**Results for crystals that contain barium: bulk modulus and volume per atom**

The table lists the bulk modulus and volume per atom of 19 crystals that contain barium. All values were calculated with PET-OMat-S in UPET.

| crystal | structure | bulk modulus (GPa) | volume per atom (Å³) |
|---|---|---|---|
| BaLi2SnSe4 | I-42m | 30 | 27.924 |
| BaNa2NCl | P4/mmm | 30 | 24.945 |
| BaGa4Au3 | P4/mmm | 61 | 22.385 |
| BaSn2 | P-3m1 | 29 | 36.682 |
| BaSe | rock salt | 35 | 37.385 |
| Cs2BaHfS4 | P-3m1 | 24 | 31.165 |
| BaCd2Sb2 | P-3m1 | 35 | 33.661 |
| Ba2CaTeO6 | Fm-3m | 104 | 15.393 |
| Ba2La2CuO6 | I4/mmm | 80 | 17.555 |
| Ba3Te2Se | P3m1 | 30 | 42.157 |
| Ba2Ca5 | C2/m | 13 | 47.742 |
| BaCdSeO | Cmcm | 45 | 24.114 |
| Ba2HfSe2S2 | I4/mmm | 52 | 29.266 |
| BaSr3Pb4 | Cm | 27 | 38.965 |
| BaFeCuAs2 | I-4m2 | 48 | 21.139 |
| BaAl9FeNi | P-6m2 | 80 | 18.216 |
| BaSrAl2Pt2 | Pmm2 | 51 | 26.440 |
| Ba4Zn2Bi2AsP | Cm | 30 | 34.699 |
| Ba2Mg4Pb3Sb | P-4m2 | 33 | 31.026 |

The table shows an inverse link. A higher bulk modulus mostly comes with a smaller volume per atom. Ba3Te2Se and Cs2BaHfS4 go against this tendency. The bulk modulus of Ba3Te2Se is higher, 30 GPa against 24 GPa. Yet its volume per atom is larger, 42.157 Å³ against 31.165 Å³. The bulk modulus ranges from 13 GPa for Ba2Ca5 to 104 GPa for Ba2CaTeO6.